## Mean nearest-neighbour distance and formation energy of crystals that contain zinc

For 8 crystals that contain zinc, the table gives the mean nearest-neighbour distance and formation energy. These are calculated values, obtained with PET-MAD-S 1.6 in UPET. The mean atomic mass is not a result of the calculations. It follows directly from the formula of each crystal.

| crystal | mean nearest-neighbour distance (Å) | mean atomic mass (u) | formation energy (eV/atom) |
|---|---|---|---|
| ZnAl (CsCl type) | 2.72 | 46.18 | 0.144 |
| ScZn3B (Pm-3m) | 2.26 | 50.38 | 0.142 |
| ZnAl (Cm) | 2.75 | 46.18 | 0.033 |
| ZnPbSbP (Pmm2) | 2.53 | 106.33 | -0.014 |
| MgZn3Te4 (P6_3mc) | 2.67 | 91.36 | -0.702 |
| ZnS (rock salt) | 2.53 | 48.72 | -0.713 |
| ZnGa2S4 (Ama2) | 2.27 | 47.58 | -0.908 |
| Cs4ZnCl6 (Im-3m) | 2.85 | 73.61 | -1.998 |

The mean nearest-neighbour distance and the mean atomic mass do not appear to be related in any clear way here. Of all the crystals in the table, Cs4ZnCl6 has the largest mean nearest-neighbour distance, 2.85 Å, and ScZn3B the smallest, 2.26 Å.